## Crystals of space group I-42d that contain tellurium: mean nearest-neighbour distance, density and band gap

This table lists the mean nearest-neighbour distance, density and band gap of 11 crystals of space group I-42d that contain tellurium. All values were calculated with PBEsol in VASP.

| crystal | mean nearest-neighbour distance (Å) | density (g/cm³) | band gap (eV) |
|---|---|---|---|
| LiGaTe2 | 2.65 | 4.693 | 1.680 |
| NaGaTe2 | 2.74 | 4.365 | 1.422 |
| TlCuTe2 | 2.63 | 7.089 | 0.000 |
| HgCdTe2 | 2.82 | 6.848 | 0.000 |
| KGaTe2 | 2.83 | 4.292 | 1.309 |
| SiTe2 | 2.53 | 4.845 | 0.713 |
| Mg2TeSe | 2.63 | 3.585 | 2.252 |
| Ga2SnTe | 2.65 | 5.416 | 0.000 |
| Hg2TeS | 2.63 | 7.835 | 0.000 |
| SnTe2 | 2.78 | 5.764 | 0.000 |
| ScCuTe2 | 2.63 | 5.127 | 0.955 |

Take the series LiGaTe2 1.680 eV, NaGaTe2 1.422 eV, KGaTe2 1.309 eV. One element is replaced by the next one down its group each time, and each step lowers the band gap. Across the table, a larger band gap tends to go with a lower density. LiGaTe2 and KGaTe2 go against this tendency. LiGaTe2 has the larger band gap of the two (1.680 eV against 1.309 eV), yet its density (4.693 g/cm³) is higher than that of KGaTe2 (4.292 g/cm³).